Calculated lattice parameter a, band gap and density of crystals of space group Pmm2 that contain oxygen

The table lists the lattice parameter a, band gap and density of 6 crystals of space group Pmm2 that contain oxygen, which we calculate with optB88-vdW in SIESTA.

| crystal | a (Å) | band gap (eV) | density (g/cm³) |
|---|---|---|---|
| KLaHf2O6 | 4.11 | 3.459 | 7.479 |
| ZrHfPb2O6 | 4.15 | 2.318 | 8.844 |
| ZrHfSn2O6 | 4.12 | 1.546 | 6.872 |
| ZrHfGe2O6 | 4.06 | 1.527 | 6.004 |
| ZrNbPb2O6 | 4.14 | 0.000 | 8.094 |
| TiTaNbVO8 | 3.93 | 0.000 | 3.796 |

The lattice parameter a spans from 3.93 Å for TiTaNbVO8 to 4.15 Å for ZrHfPb2O6. The density and the lattice parameter a tend to move together: where the density is higher, the lattice parameter a is usually larger too. A case that does not fit is the comparison of KLaHf2O6 (density 7.479 g/cm³, lattice parameter a 4.11 Å) with ZrHfSn2O6 (density 6.872 g/cm³, lattice parameter a 4.12 Å), where the higher density is accompanied by a smaller lattice parameter a. Along the series ZrHfGe2O6 4.06 Å, ZrHfSn2O6 4.12 Å, ZrHfPb2O6 4.15 Å, where only one element moves down its group, the lattice parameter a rises at each step.